Band gaps of crystals that contain titanium

The band gaps shown for these 12 crystals that contain titanium come from PBEsol0 calculations run in the unnamed code. All structures come from an earlier relaxation with PBEsol. The mean atomic mass is not a calculated result but follows from the formula.

```
crystal     structure  mean atomic mass (u)  band gap (eV)
ZrHf2TiO8         I-4                    52          5.848
Sr2TiSnO6        I4/m                    44          5.509
BaSrTiSnO6        I-4                    49          5.458
Ba2TiSnO6       Fm-3m                    54          5.303
TiO2             Pbcn                    27          4.928
TiO2         P4_2/nmc                    27          4.718
TiO2           P2_1/c                    27          4.518
TiO2         I4_1/amd                    27          4.338
HfTi3O8          Immm                    38          4.276
Mg2HfTiO6       Fm-3m                    37          3.308
TiO2         fluorite                    27          3.304
TiPbN2           Ima2                    71          3.259
```

The largest band gap is found for ZrHf2TiO8 and the smallest for TiPbN2, with 5.848 eV and 3.259 eV. No clear link between the band gap and the mean atomic mass appears in these data. A near match in band gap (3.308 eV for Mg2HfTiO6, 3.259 eV for TiPbN2) comes with a clear gap in mean atomic mass (37 u against 71 u).